A table of Poisson's ratio, Young's modulus and transverse speed of sound for crystals that contain zirconium

This table gives calculated values of Poisson's ratio, Young's modulus and transverse speed of sound for 12 crystals that contain zirconium. The calculations were done with MACE-MPA-0 in MACE 0.3.16.

| crystal | Poisson's ratio | Young's modulus (GPa) | transverse speed of sound (km/s) |
|---|---|---|---|
| Zr3CN2 (C2/m) | 0.24 | 401 | 4.83 |
| ZrCrCN (P4/mmm) | 0.23 | 366 | 4.76 |
| Zr5CN4 (I4/m) | 0.25 | 373 | 4.61 |
| ZrHfCN (P4/mmm) | 0.23 | 460 | 4.32 |
| Zr4NbN5 (R-3m) | 0.31 | 300 | 3.96 |
| ZrTiV2Co4Si4 (Pm) | 0.30 | 223 | 3.70 |
| Zr4Hf4SiCN6 (P2/m) | 0.28 | 293 | 3.43 |
| ZrHf2NbO8 (R3m) | 0.34 | 254 | 3.35 |
| ZrTiGe (Cmcm) | 0.27 | 163 | 3.17 |
| MgZr2As3Cl (P4/mmm) | 0.28 | 88 | 2.64 |
| Zr5Se3S (Cm) | 0.29 | 101 | 2.53 |
| ZrHf2TaO8 (Pmm2) | 0.41 | 63 | 2.10 |

Of the crystals in the table, Zr3CN2 has the highest transverse speed of sound, at 4.83 km/s, and ZrHf2TaO8 has the lowest, at 2.10 km/s. As a rule, crystals with a higher transverse speed of sound also have a higher Young's modulus, though there are exceptions. Not every pair follows this. The Young's modulus of ZrCrCN (366 GPa) is lower than that of ZrHfCN (460 GPa), even though ZrCrCN has a higher transverse speed of sound, 4.76 km/s against 4.32 km/s. The 6 crystals that contain nitrogen have a mean transverse speed of sound of 4.32 km/s, while the rest have a mean of 2.92 km/s.